The table below lists the ionisation energy, electron affinity and minimum direct gap of 7 sheets that contain arsenic, all calculated with LDA in VASP 6.6.1. Before these calculations, all structures were relaxed with PBE+D3(BJ).

```json
[
  {"crystal": "As2Te3", "form": "4 layers", "ionisation energy (eV)": 4.96, "electron affinity (eV)": 4.55, "minimum direct gap (eV)": 0.5},
  {"crystal": "As4Se3S3", "form": "single layer", "ionisation energy (eV)": 5.53, "electron affinity (eV)": 4.74, "minimum direct gap (eV)": 0.9},
  {"crystal": "As2Se3", "form": "single layer", "ionisation energy (eV)": 5.45, "electron affinity (eV)": 4.09, "minimum direct gap (eV)": 1.6},
  {"crystal": "GeAsSe", "form": "2 layers", "ionisation energy (eV)": 5.79, "electron affinity (eV)": 4.24, "minimum direct gap (eV)": 1.6},
  {"crystal": "AsI3", "form": "3 layers", "ionisation energy (eV)": 6.24, "electron affinity (eV)": 4.37, "minimum direct gap (eV)": 2.0},
  {"crystal": "As2S3", "form": "single layer", "ionisation energy (eV)": 5.98, "electron affinity (eV)": 4.08, "minimum direct gap (eV)": 2.1},
  {"crystal": "As2O3", "form": "2 layers", "ionisation energy (eV)": 6.28, "electron affinity (eV)": 2.44, "minimum direct gap (eV)": 4.0}
]
```

The ionisation energy and the minimum direct gap tend to rise together: where the ionisation energy is higher, the minimum direct gap is mostly larger too. As4Se3S3 and As2Se3 go against this: As4Se3S3 has the higher ionisation energy of the two (5.53 eV against 5.45 eV), yet its minimum direct gap is smaller (0.9 eV against 1.6 eV).